Here are 11 crystals of space group P4/mmm, each with its maximum zone-centre phonon frequency without LO shift and shear modulus as calculated using MACE-MPA-0 in MACE 0.3.16.

| crystal | max. phonon at Γ, no LO shift (cm⁻¹) | shear modulus (GPa) |
|---|---|---|
| GaAuBi2 | 87 | 5.6 |
| Ni3PdSi8 | 321 | 32.1 |
| Ba2TaPbO6 | 689 | 55.7 |
| ZrRu2W | 165 | 66.9 |
| Fe4Co3Pd | 255 | 74.3 |
| HfAlCo2 | 327 | 80.1 |
| Ti5Ru3 | 313 | 83.2 |
| VFe3N | 557 | 86.9 |
| Fe6CoPt5 | 241 | 90.3 |
| YMgNO | 510 | 114.3 |
| TiCo2Ni | 289 | 114.8 |

TiCo2Ni has the highest shear modulus in the table, 114.8 GPa, and GaAuBi2 the lowest shear modulus, 5.6 GPa. In this table, the shear modulus does not rise or fall in any consistent way with the maximum zone-centre phonon frequency without LO shift. With a maximum zone-centre phonon frequency without LO shift of 321 cm⁻¹, Ni3PdSi8 nearly matches HfAlCo2 at 327 cm⁻¹, yet the two part company on shear modulus, with 32.1 GPa and 80.1 GPa.